Using Quantum ESPRESSO 7.5 with rev-vdW-DF2, formation energies were computed for 17 crystals that contain titanium, and these values make up the table below. The mean atomic mass is not a calculated result: it follows directly from the formula.

| crystal | mean atomic mass (u) | formation energy (eV/atom) |
|---|---|---|
| ZrTi2SnS8 (P2) | 47 | −1.24 |
| TiMo3Se4S4 (Pmm2) | 65 | −0.90 |
| ZrTi2Sn2Se10 (C2/m) | 81 | −0.83 |
| TiMoTeSe3 (P2_1/m) | 85 | −0.80 |
| TiMoSe4 (P-3m1) | 77 | −0.79 |
| TiPt2S6 (P-31m) | 70 | −0.74 |
| Ti2W2TeSe7 (P3m1) | 95 | −0.73 |
| TiSnSeS3 (P3m1) | 57 | −0.69 |
| TiSn2Se3S3 (P3m1) | 69 | −0.67 |
| Ti4Te7Se (Pm) | 97 | −0.65 |
| TiReSe4 (P-6m2) | 92 | −0.58 |
| Ti4Te3SeC2 (Amm2) | 68 | −0.54 |
| TiMo3Te5Se3 (P3m1) | 101 | −0.47 |
| TiMoTe4 (P-6m2) | 109 | −0.40 |
| TiMoTe4 (C2/m) | 109 | −0.37 |
| TiMo4Te6Se4 (P3m1) | 101 | −0.31 |
| TiPbSeC (R3m) | 87 | 0.07 |

Reading down the column, TiPbSeC has the highest formation energy, 0.07 eV/atom, and ZrTi2SnS8 the lowest, −1.24 eV/atom. Formation energy and mean atomic mass tend to move together here, a higher formation energy mostly coming with a higher mean atomic mass. Compare TiSnSeS3 with ZrTi2Sn2Se10. With −0.69 eV/atom against −0.83 eV/atom, TiSnSeS3 has the higher formation energy, and still its mean atomic mass is lower: 57 u against 81 u.